## Table of films with (11-20) faces that contain carbon with their density of states near the Fermi level and work function

For 6 films with (11-20) faces that contain carbon, the table gives density of states near the Fermi level and work function. Everything in it was computed with r2SCAN in GPAW.

```
crystal        crystal structure   film  DOS within 0.2 eV of the Fermi level (states/eV per atom)  work function (eV)
TiMoC2(11-20)               R-3m  4.5 Å                                                        0.4                4.17
TaSiC2(11-20)                R3m  8.0 Å                                                        0.2                4.16
HfTaC2(11-20)               R-3m  4.8 Å                                                        0.4                3.86
ZrNbC2(11-20)               R-3m  9.6 Å                                                        0.4                3.35
TiTaC(11-20)                P3m1  7.6 Å                                                        0.7                3.33
Y2C(11-20)                  R-3m  8.9 Å                                                        1.0                2.80
```

The work function ranges from 2.80 eV for Y2C(11-20) up to 4.17 eV for TiMoC2(11-20). Going up in work function, the density of states near the Fermi level mostly goes down: a larger work function tends to come with a lower density of states near the Fermi level. A case that breaks the pattern is TiMoC2(11-20). Its work function is larger than that of TaSiC2(11-20) (4.17 eV vs. 4.16 eV), and still its density of states near the Fermi level is higher, 0.4 states/eV per atom against 0.2 states/eV per atom for TaSiC2(11-20).